# Results for sheets that contain selenium: work function and density of states near the Fermi level

Using the unnamed code at the r2SCAN level, we calculated the work function and density of states near the Fermi level of 10 sheets that contain selenium. The results are tabulated below. All structures were first relaxed with PBE+D3(BJ) and then used unchanged in the calculations.

| crystal | form | work function (eV) | DOS within 0.2 eV of the Fermi level (states/eV per atom) |
|---|---|---|---|
| ZrSnSe4 | 3 layers | 6.10 | 0.17 |
| TiSe2 | 4 layers | 5.49 | 0.23 |
| Bi3Se4 | 2 layers | 4.61 | 0.37 |
| TaSnSe4 | 2 layers | 5.40 | 0.38 |
| ReWSe4 | 2 layers | 4.23 | 0.38 |
| ReMoSe4 | 3 layers | 4.36 | 0.40 |
| VSe2 | single layer | 5.01 | 0.43 |
| TaMoSe4 | 2 layers | 5.61 | 0.54 |
| NbMoSe4 | 4 layers | 5.69 | 0.54 |
| NbSeS | 2 layers | 5.97 | 0.70 |

The work function does not appear to follow the density of states near the Fermi level in any consistent way here. ZrSnSe4 tops the table for work function with 6.10 eV, while ReWSe4 comes last with 4.23 eV.